## Crystals that contain niobium: density, volume per atom and formation energy

For 12 crystals that contain niobium I calculated the density, volume per atom and formation energy with PBE, using CP2K 2026.2, and collected the results below. No calculation is behind the mean atomic mass. It is read off the formula.

```
crystal	structure	density (g/cm³)	volume per atom (Å³)	formation energy (eV/atom)	mean atomic mass (u)
Ti2NbVSi4	Pmmm	5.0	14.56	-0.4224	44
HfTi2NbO8	C222	5.3	12.81	-3.0197	41
Zr3Nb3SnSb	R3	7.9	20.72	-0.2394	99
NbVN2	Ama2	7.3	9.81	-1.1083	43
NbSi2	P6_222	5.6	14.76	-0.5377	50
Nb3WO8	P2/m	6.9	11.87	-2.3100	49
NbAl6Mo	P-6m2	4.6	15.70	-0.1832	44
NbAlMo2	Heusler	8.1	16.06	-0.0351	78
Li4YNbO6	C2	4.0	10.53	-2.5819	25
HfTi2NbO8	Cm	5.1	13.34	-2.9999	41
NbMo	P2/m	9.2	16.97	-0.0682	94
Ta2Nb4C3	Cm	10.0	14.15	-0.5781	86
```

As a rule, though with exceptions, the formation energy is higher where the volume per atom is larger. Compare HfTi2NbO8 (C222) and NbVN2: HfTi2NbO8 (C222) has a volume per atom of 12.81 Å³ and NbVN2 one of 9.81 Å³, so HfTi2NbO8 (C222) has the larger volume per atom. Its formation energy is lower, though: −3.0197 eV/atom for HfTi2NbO8 (C222), −1.1083 eV/atom for NbVN2. A further exception: Zr3Nb3SnSb has a larger volume per atom than NbAlMo2 (20.72 Å³ and 16.06 Å³), and still its formation energy of −0.2394 eV/atom is lower than the −0.0351 eV/atom of NbAlMo2. Mean volume per atom: 12.14 Å³ for the 4 crystals that contain oxygen, 15.34 Å³ for all others. The largest volume per atom belongs to Zr3Nb3SnSb (20.72 Å³), the smallest to NbVN2 (9.81 Å³).